### Crystals that contain silicon compared by volume per atom and density

Calculated values of volume per atom and density for 7 crystals that contain silicon follow. All runs used PET-OMAD-S in UPET.

| crystal | structure | volume per atom (Å³) | density (g/cm³) |
|---|---|---|---|
| HfTaSi2 | Pmmn | 16.364 | 10.543 |
| ZrHfSiGe | Pm | 17.553 | 8.761 |
| CoNi5Ir2Si8 | Pm | 12.440 | 8.022 |
| Si3Ge13 | Cm | 22.168 | 4.815 |
| Ti4Si7Ge | C2 | 14.002 | 4.553 |
| Si3Ge2 | R-3m | 21.037 | 3.623 |
| TiSiC2 | Cm | 11.625 | 3.570 |

Knowing the volume per atom of a crystal in this table says little about its density. For mass in u and volume per atom in Å³, density in g/cm³ is 1.6605 times the mean atomic mass divided by the volume per atom. The density ranges from 3.570 g/cm³ for TiSiC2 to 10.543 g/cm³ for HfTaSi2.